Formation energy, bulk modulus, maximum zone-centre phonon frequency without LO shift and minimum optical phonon frequency for a set of crystals of space group P-6m2 that contain nitrogen

Below are formation energy, bulk modulus, maximum zone-centre phonon frequency without LO shift and minimum optical phonon frequency for 14 crystals of space group P-6m2 that contain nitrogen, as obtained from calculations with PET-OMAD-S in UPET 0.3.1.

```
crystal    formation energy (eV/atom)  bulk modulus (GPa)  max. phonon at Γ, no LO shift (cm⁻¹)  min. optical phonon at Γ (cm⁻¹)
TaW2N3                        -0.6541               346.6                                 502.5                             82.2
TaWMoN3                       -0.7343               336.5                                 548.2                             55.6
Ta3MoN4                       -1.1757               325.5                                 590.5                            142.7
Ti4ZnSnN2                     -1.2087               140.3                                 593.0                             81.6
Ti3MoN4                       -1.4979               277.4                                 613.3                            254.3
W3Mo5N8                       -0.5151               353.6                                 619.2                             58.8
Zr5MoN6                       -1.6530               245.0                                 624.3                             76.6
WMo3N4                        -0.5877               348.9                                 639.1                            113.5
HfTaN2                        -1.6054               275.9                                 647.9                            112.3
TaMo2CN2                      -0.7422               337.9                                 655.5                            132.1
TaW4CN4                       -0.5277               356.1                                 669.5                             59.2
HfTiN2                        -1.8575               242.9                                 680.1                            184.2
Y7GaN8                        -1.5286               133.1                                 717.7                             69.5
Sc5AlN6                       -1.8150               168.8                                 757.6                            138.4
```

The formation energy ranges from -1.8575 eV/atom for HfTiN2 to -0.5151 eV/atom for W3Mo5N8. Formation energy and bulk modulus tend to move together here. Crystals with a higher formation energy mostly show a higher bulk modulus. The tendency does not hold for Ti4ZnSnN2 compared with Zr5MoN6. With formation energy values of -1.2087 eV/atom and -1.6530 eV/atom, their bulk moduli are 140.3 GPa and 245.0 GPa, so the bulk modulus of Ti4ZnSnN2 is lower. Separating the 5 crystals that contain tungsten from the others gives mean formation energies of -0.6038 eV/atom and -1.4538 eV/atom, respectively.